For each of the 13 crystals of two elements below, the effective electron mass and band gap were calculated with LDA (VWN), using FLEUR. These calculations start from structures that had already been relaxed with PBE+D3(BJ).

```
crystal  structure  electron mass (mₑ)  band gap (eV)
MoS2           R3m                0.60          0.681
VBr2     CdI2 type                0.98          0.682
MoSe2     P6_3/mmc                0.51          0.685
MoS2      P6_3/mmc                0.56          0.691
MoSe2          R3m                0.54          0.699
WS2       P6_3/mmc                0.48          0.804
WS2            R3m                0.51          0.826
AuI       P4_2/ncm                0.48          1.190
PbO         P4/nmm                0.31          1.230
PI3            R-3                0.61          1.855
AsI3           R-3                0.45          1.901
BaO         P4/nmm                0.41          3.289
MgI2     CdI2 type                0.46          3.331
```

Crystals with a larger effective electron mass generally have a smaller band gap, though not without exception. Compare PI3 and MoSe2 (P6_3/mmc): the effective electron mass is larger for PI3 (0.61 mₑ as opposed to 0.51 mₑ), yet the band gap of PI3 is larger, at 1.855 eV against 0.685 eV. VBr2 has the largest effective electron mass in the table, at 0.98 mₑ, while PbO has the smallest, at 0.31 mₑ.

Measured band gaps are generally larger than those obtained with LDA (VWN).